For 13 carbon interstitials, maximum shift of a host atom and density of states near the Fermi level were calculated with r2SCAN in VASP 6.6.1 and are tabulated below.

| crystal | crystal structure | defect | max. shift of a host atom (Å) | DOS within 0.4 eV of the Fermi level (states/eV per atom) |
|---|---|---|---|---|
| Ir | fcc | C interstitial, cell of 28 atoms | 0.1 | 0.887 |
| TaIr3 | Cu3Au type | C interstitial, cell of 33 atoms | 0.1 | 0.372 |
| NbAl6W | C2/m | C interstitial, cell of 25 atoms | 0.1 | 0.343 |
| Ti3Al8Mo | Amm2 | C interstitial, cell of 37 atoms | 0.1 | 0.502 |
| TaSi2 | P6_222 | C interstitial, cell of 28 atoms | 0.3 | 0.268 |
| LaC2 | I4/mmm | C interstitial, cell of 25 atoms | 0.5 | 0.329 |
| SrRh2 | cubic Laves | C interstitial, cell of 25 atoms | 0.2 | 0.883 |
| Ba3Ca | P6_3/mmc | C interstitial, cell of 25 atoms | 0.5 | 1.552 |
| Si3Ge2C | Imm2 | C interstitial, cell of 31 atoms | 0.7 | 0.089 |
| TiH2 | fluorite | C interstitial, cell of 49 atoms | 0.1 | 0.439 |
| Nb3Ir | Pm-3n | C interstitial, cell of 33 atoms | 0.4 | 0.715 |
| VB2 | P6/mmm | C interstitial, cell of 25 atoms | 0.2 | 0.343 |
| Cu | fcc | C interstitial, cell of 28 atoms | 0.1 | 0.304 |

Density of states near the Fermi level and maximum shift of a host atom show no clear relation in this table.